Here are 12 films with (11-20) faces with their ionisation energy, surface energy and minimum direct gap. Every value comes from an r2SCAN calculation run in VASP.

| crystal | crystal structure | film | ionisation energy (eV) | surface energy (J/m²) | minimum direct gap (eV) |
|---|---|---|---|---|---|
| Al4GaAsP4(11-20) | R3m | 7.8 Å | 5.86 | 0.96 | 1.85 |
| NaCoO2(11-20) | R-3m | 5.8 Å | 3.68 | 1.99 | 0.61 |
| NaS(11-20) | P6_3/mmc | 6.7 Å | 4.28 | 0.48 | 1.68 |
| AlIn2SbAs2(11-20) | P3m1 | 6.5 Å | 5.19 | 0.54 | 0.71 |
| YAlO3(11-20) | R-3c | 8.0 Å | 6.72 | 1.52 | 4.63 |
| AlGa4Sb2As3(11-20) | R3m | 4.1 Å | 5.37 | 0.48 | 1.89 |
| GaIn2Sb2As(11-20) | P3m1 | 8.8 Å | 4.87 | 0.46 | 1.06 |
| Zn2BeSeS2(11-20) | P3m1 | 7.5 Å | 6.20 | 0.38 | 3.19 |
| Mg2Zn2SeS3(11-20) | P3m1 | 5.9 Å | 6.15 | 0.57 | 3.18 |
| Li5NCl2(11-20) | R-3m | 5.4 Å | 3.23 | 0.51 | 2.00 |
| Al3As2P(11-20) | P3m1 | 7.9 Å | 5.76 | 0.89 | 1.75 |
| CaGaGeH(11-20) | P3m1 | 8.3 Å | 4.29 | 0.86 | 0.94 |

A higher ionisation energy mostly comes with a larger minimum direct gap. Not every crystal fits. AlIn2SbAs2(11-20) has an ionisation energy of 5.19 eV and Li5NCl2(11-20) one of 3.23 eV, so the ionisation energy of AlIn2SbAs2(11-20) is higher. Yet the minimum direct gap of AlIn2SbAs2(11-20) is smaller: 0.71 eV against 2.00 eV.

Of all the crystals here, YAlO3(11-20) has the highest ionisation energy (6.72 eV) and Li5NCl2(11-20) the lowest (3.23 eV). Among the 5 crystals that contain aluminium, the mean ionisation energy is 5.78 eV. The remaining crystals average 4.67 eV.